This table summarises the density and mean nearest-neighbour distance of 13 crystals of three elements. The values are not measured but were calculated with PET-OMat-S in UPET 0.3.1. Of the quantities listed, only the mean atomic mass is independent of the calculations, since it is fixed by the formula.

| crystal | density (g/cm³) | mean atomic mass (u) | mean nearest-neighbour distance (Å) |
|---|---|---|---|
| CdPb3Se4 (R-3m) | 7.687 | 131 | 3.025 |
| Co3Ag3Sn2 (Pmm2) | 9.385 | 92 | 2.665 |
| NaMnSb (P4/nmm) | 4.311 | 67 | 2.960 |
| GaNi5P (P4/mmm) | 8.081 | 56 | 2.319 |
| BeInP (P4/nmm) | 4.491 | 52 | 2.501 |
| HfTiO4 (Pc) | 7.288 | 48 | 1.926 |
| Ga3PN2 (Cmc2_1) | 5.188 | 45 | 2.053 |
| ScVSi2 (Pmn2_1) | 4.078 | 38 | 2.497 |
| Al3GaP4 (Cc) | 2.729 | 34 | 2.383 |
| Ti2CN (C2/m) | 5.107 | 30 | 2.138 |
| Si4SnC5 (R3m) | 4.165 | 29 | 1.910 |
| Sc3Al2N5 (R-3m) | 4.175 | 26 | 2.155 |
| Al8BC5 (R-3m) | 2.838 | 20 | 1.990 |

- As a rule, though with some exceptions, the crystals with a larger mean nearest-neighbour distance are also those with a higher mean atomic mass.
- One departure concerns Sc3Al2N5 and HfTiO4. With a mean nearest-neighbour distance of 2.155 Å, Sc3Al2N5 exceeds HfTiO4 (1.926 Å), while its mean atomic mass, at 26 u, is lower than that of HfTiO4, at 48 u.
- Another such case is that of ScVSi2 and GaNi5P. The mean nearest-neighbour distance of ScVSi2, 2.497 Å, is larger than that of GaNi5P, 2.319 Å, whereas the mean atomic mass of ScVSi2 (38 u) is lower than that of GaNi5P (56 u).
- CdPb3Se4 stands at the upper end of the range, with a mean nearest-neighbour distance of 3.025 Å, and Si4SnC5 at the lower end, with 1.910 Å.